This table holds calculated values of mean nearest-neighbour distance, band gap and effective electron mass for 13 crystals that contain cadmium. The calculations used SCAN and were run in GPAW. No calculation was needed for the mean atomic mass, which follows from the formula.

\begin{tabular}{lrrrrr}
\hline
crystal & structure & mean nearest-neighbour distance (Å) & mean atomic mass (u) & band gap (eV) & electron mass (mₑ) \\
\hline
ScCdPS & R3m & 2.492 & 55.10 & 2.262 & 0.27 \\
CsCdF3 & cubic perovskite & 2.417 & 60.46 & 3.974 & 0.42 \\
Zn2Cd2SeS3 & P3m1 & 2.426 & 66.34 & 1.580 & 0.15 \\
ZnCd3S4 & P-43m & 2.414 & 66.36 & 1.673 & 0.16 \\
CdS & rock salt & 2.721 & 72.23 & 0.654 & 0.23 \\
CdS & zinc blende & 2.535 & 72.23 & 1.459 & 0.15 \\
Cd4SeS3 & P-43m & 2.554 & 78.10 & 1.292 & 0.13 \\
CdSe & zinc blende & 2.645 & 95.69 & 0.950 & 0.09 \\
Cd2TeS & P3m1 & 2.611 & 96.12 & 0.389 & 0.10 \\
CsCdBr3 & cubic perovskite & 2.992 & 97.01 & 1.343 & 0.19 \\
Cd3TeSe2 & I-4m2 & 2.683 & 103.80 & 0.822 & 0.08 \\
ZnCd3Te4 & P-43m & 2.712 & 114.13 & 1.118 & 0.08 \\
CdTe & zinc blende & 2.818 & 120.00 & 1.013 & 0.08 \\
\hline
\end{tabular}

Of all entries, CsCdF3 has the largest band gap, 3.974 eV, and Cd2TeS the smallest, 0.389 eV. In most pairs of crystals, the one with the higher mean atomic mass has the smaller band gap. CsCdBr3 and CdS (rock salt) go against this tendency. CsCdBr3 has the higher mean atomic mass (97.01 u against 72.23 u), yet its band gap, 1.343 eV, is larger than that of CdS (rock salt), 0.654 eV. The 4 crystals that contain tellurium have a mean band gap of 0.836 eV, the others one of 1.687 eV. The series CdS (zinc blende) 1.459 eV, CdSe 0.950 eV, CdTe 1.013 eV replaces one element by the next heavier one in its group. The band gap does not change in one direction.